Calculated quantities: effective hole mass and volume per atom. Set: 7 crystals that contain tungsten. Method: r2SCAN. Program: VASP. The mean atomic mass follows from the chemical formula and is therefore not an output of the calculations.

| crystal | structure | mean atomic mass (u) | hole mass (mₑ) | volume per atom (Å³) |
|---|---|---|---|---|
| HfWO5 | C2/m | 63.19 | 2.185 | 14.083 |
| WPb2O5 | C2/m | 84.78 | 2.012 | 17.671 |
| TiWO5 | Pm | 44.53 | 1.946 | 11.959 |
| WMoO6 | P4/nmm | 46.97 | 1.564 | 14.081 |
| MnWO4 | P2/c | 50.46 | 1.032 | 11.484 |
| GaWBiO6 | P312 | 62.06 | 0.565 | 12.758 |
| MgWN2 | P6_3/mmc | 59.04 | 0.370 | 9.704 |

The largest effective hole mass in the table belongs to HfWO5 (2.185 mₑ), the smallest to MgWN2 (0.370 mₑ). The data show a tendency for a larger effective hole mass to go with a larger volume per atom. HfWO5 and WPb2O5 deviate from this tendency. HfWO5 has the larger effective hole mass of the two (2.185 mₑ against 2.012 mₑ), yet its volume per atom is smaller than that of WPb2O5 (14.083 Å³ against 17.671 Å³).